Crystals of space group P2/c compared by mean nearest-neighbour distance, formation energy and density

None of the values below were measured. The mean nearest-neighbour distance, formation energy and density of these 10 crystals of space group P2/c were calculated with MACE-MPA-0 in MACE 0.3.16. Of all the numbers in the table, only the mean atomic mass is fixed by the formula instead of calculated.

| crystal | mean nearest-neighbour distance (Å) | mean atomic mass (u) | formation energy (eV/atom) | density (g/cm³) |
|---|---|---|---|---|
| LuTaO4 | 1.982 | 70 | -3.473 | 9.204 |
| SrMgZnN2 | 2.256 | 41 | -0.511 | 4.823 |
| NbBiO4 | 2.019 | 61 | -2.240 | 7.430 |
| TiMoSi4 | 2.528 | 43 | -0.505 | 5.120 |
| ZrHfO4 | 2.078 | 56 | -3.618 | 6.313 |
| Na3BiO4 | 2.224 | 43 | -1.514 | 5.171 |
| DyTaO4 | 1.991 | 68 | -3.455 | 8.950 |
| ZrNiSi4 | 2.302 | 44 | -0.302 | 4.734 |
| GeSnO4 | 1.928 | 43 | -1.772 | 6.497 |
| GdTaO4 | 1.998 | 67 | -3.410 | 8.551 |

Looking at formation energy alone, ZrNiSi4 leads with -0.302 eV/atom, and ZrHfO4 trails with -3.618 eV/atom. Where the density is higher, the formation energy is mostly lower. Not every pair fits. With a density of 8.551 g/cm³, GdTaO4 is ahead of ZrHfO4 at 6.313 g/cm³, but its formation energy of -3.410 eV/atom is higher than the -3.618 eV/atom of ZrHfO4. For formation energy, the 7 crystals that contain oxygen average -2.783 eV/atom, against -0.439 eV/atom for the others.